### Crystals of the Cu3Au type that contain tin: mean nearest-neighbour distance and density

Values of mean nearest-neighbour distance and density for 6 crystals of the Cu3Au type that contain tin. They were calculated in the chgnet package with CHGNet 0.3.0. The mean atomic mass is not a calculated result. It follows from the formula.

| crystal | mean nearest-neighbour distance (Å) | density (g/cm³) | mean atomic mass (u) |
|---|---|---|---|
| GdSn3 | 3.336 | 8.117 | 128.3 |
| YSn3 | 3.332 | 7.062 | 111.3 |
| Pt3Sn | 2.872 | 17.439 | 176.0 |
| Pd3Sn | 2.858 | 11.011 | 109.5 |
| Fe3Sn | 2.701 | 8.525 | 71.6 |
| Ni3Sn | 2.637 | 9.441 | 73.7 |

- The mean nearest-neighbour distance follows the mean atomic mass in most cases. A higher mean atomic mass tends to mean a larger mean nearest-neighbour distance.
- Compare Pt3Sn with GdSn3. Pt3Sn has the higher mean atomic mass (176.0 u against 128.3 u), but its mean nearest-neighbour distance is smaller (2.872 Å against 3.336 Å).
- Down one group: Ni3Sn 2.637 Å, Pd3Sn 2.858 Å, Pt3Sn 2.872 Å. The mean nearest-neighbour distance rises at each step.
- GdSn3 has the largest mean nearest-neighbour distance in the table, 3.336 Å. Ni3Sn has the smallest mean nearest-neighbour distance, 2.637 Å.